For 7 crystals that contain oxygen we calculated the band gaps with r2SCAN in GPAW, and the results are gathered in the table below. Structure relaxation was done separately with PBE before the calculations shown here. The mean atomic mass is included for reference and is fixed by the formula, not by any calculation.

| crystal | structure | band gap (eV) | mean atomic mass (u) |
|---|---|---|---|
| Y2HfTiO7 | C2/m | 4.678 | 46.92 |
| BaSrHfSnO6 | I-4 | 4.528 | 61.81 |
| HfO2 | rutile | 4.414 | 70.16 |
| SnSiO4 | P6_3 | 3.608 | 35.13 |
| ZrTiPb2O6 | Pmm2 | 2.714 | 64.95 |
| ScBiTeO2 | I4mm | 0.856 | 82.71 |
| TaIrO4 | Cmmm | 0.000 | 72.86 |

Looking at the band gap, the values span from 0.000 eV for TaIrO4 to 4.678 eV for Y2HfTiO7. Sorting the table by mean atomic mass shows the band gap mostly falling, so crystals with a higher mean atomic mass usually have a smaller band gap. BaSrHfSnO6 and SnSiO4 break the pattern: BaSrHfSnO6 has the higher mean atomic mass of the two (61.81 u versus 35.13 u), and still its band gap (4.528 eV) is larger than that of SnSiO4 (3.608 eV). For the 3 crystals that contain hafnium, the band gap averages 4.540 eV, whereas the other crystals come to 1.794 eV on average.